# Calculated density, formation energy and mean nearest-neighbour distance of crystals of three elements

This entry collects density, formation energy and mean nearest-neighbour distance for 8 crystals of three elements. The values come from PET-OMAD-S calculations carried out in UPET 0.3.1. Mean atomic masses are taken from the chemical formula rather than from the calculations.

```
crystal   structure  density (g/cm³)  formation energy (eV/atom)  mean atomic mass (u)  mean nearest-neighbour distance (Å)
Ge3SnTe4     P4/mmm              6.5                     -0.1289                   106                                 2.95
VRh12Sb3      Im-3m             11.8                     -0.3003                   103                                 2.69
AlInSe3         R-3              5.5                     -0.6269                    76                                 2.57
Mg3CuAg4       C222              7.1                     -0.1409                    71                                 2.76
HfSiC2          R3m              7.3                      0.0018                    58                                 1.97
NbSbS4         Cmmm              4.2                     -0.4825                    57                                 2.46
LaSc3N4        Cmmm              5.3                     -1.6632                    41                                 2.29
Ca3MgC8        Immm              2.1                      0.2425                    20                                 1.64
```

There is a broad tendency for the mean nearest-neighbour distance and the mean atomic mass to rise together, with some exceptions. The tendency does not hold for Mg3CuAg4 and VRh12Sb3. Although Mg3CuAg4 has a larger mean nearest-neighbour distance (2.76 Å, against 2.69 Å for VRh12Sb3), its mean atomic mass of 71 u is lower than the 103 u of VRh12Sb3.